# Values of band gaps in crystals of three elements

The table lists the band gaps of 10 crystals of three elements, calculated with LDA in CP2K. Structure relaxation was done separately, with PBE, before these calculations. No calculation is involved in the mean atomic mass. It is fixed by the formula.

| crystal | structure | mean atomic mass (u) | band gap (eV) |
|---|---|---|---|
| Zn3Hg3P4 | P-43m | 92.2 | 0.0 |
| Mg4CdAg5 | P4/mmm | 74.9 | 0.0 |
| LaNi2P2 | I4/mmm | 63.6 | 0.0 |
| La6GaAs | P4/mmm | 122.3 | 0.0 |
| LaTiO3 | P-3m1 | 47.0 | 0.0 |
| Si7Ge8Sn | Cm | 56.0 | 0.4 |
| Al3Ga2As5 | R3m | 59.5 | 0.7 |
| Ga5AsP4 | Imm2 | 54.7 | 1.0 |
| Si2GeN4 | P2_1/m | 26.4 | 3.5 |
| RbNa3F4 | Cmmm | 28.8 | 5.1 |

A higher mean atomic mass mostly goes with a smaller band gap. Al3Ga2As5 has a higher mean atomic mass than LaTiO3, 59.5 u against 47.0 u, but a larger band gap, 0.7 eV against 0.0 eV. This runs against the trend. Splitting the table into the 3 crystals that contain lanthanum and the rest gives mean band gaps of 0.0 eV and 1.5 eV.